## Crystals of space group C2/m: minimum optical phonon frequency, bulk modulus and longitudinal speed of sound

I ran SevenNet-l3i5+D3(BJ) calculations in SevenNet for 11 crystals of space group C2/m. The table gives the resulting minimum optical phonon frequency, bulk modulus and longitudinal speed of sound for each of them.

| crystal | min. optical phonon at Γ (cm⁻¹) | bulk modulus (GPa) | longitudinal speed of sound (km/s) |
|---|---|---|---|
| YSc4N5 | 175.6 | 192.8 | 8.886 |
| Al4GeO8 | 162.3 | 172.8 | 8.732 |
| Sc4InN5 | 136.3 | 202.8 | 8.369 |
| YSc2In3N6 | 109.8 | 180.4 | 6.691 |
| ScGaCu2O4 | 93.7 | 147.0 | 6.239 |
| LaAlCu2O4 | 96.7 | 118.2 | 5.622 |
| LaTaSn2O6 | -76.3 | 91.3 | 4.608 |
| In4GeO8 | 44.9 | 70.1 | 4.460 |
| Li2YBiS4 | 65.5 | 51.2 | 4.373 |
| Na3Ag2Cl5 | 44.4 | 35.3 | 3.794 |
| Mg3Bi2S2Cl8 | -64.9 | 30.9 | 3.450 |

No crystal in the table has a minimum optical phonon frequency above that of YSc4N5 (175.6 cm⁻¹) or below that of LaTaSn2O6 (-76.3 cm⁻¹). A higher longitudinal speed of sound tends to come with a higher minimum optical phonon frequency here, although the pattern is not strict. There are exceptions, such as LaTaSn2O6 and Li2YBiS4: LaTaSn2O6 has the higher longitudinal speed of sound (4.608 km/s against 4.373 km/s), yet its minimum optical phonon frequency is lower (-76.3 cm⁻¹ against 65.5 cm⁻¹). If I take only the 3 crystals that contain nitrogen, the mean minimum optical phonon frequency is 140.6 cm⁻¹. Without them it is 45.8 cm⁻¹. The table lists the phonon frequencies. Where one of them is negative, the frequency is in fact imaginary, which shows that this form of the structure is not stable. Calculations of this kind do not tell us whether all of these crystals can be made, and some of them exist only on paper.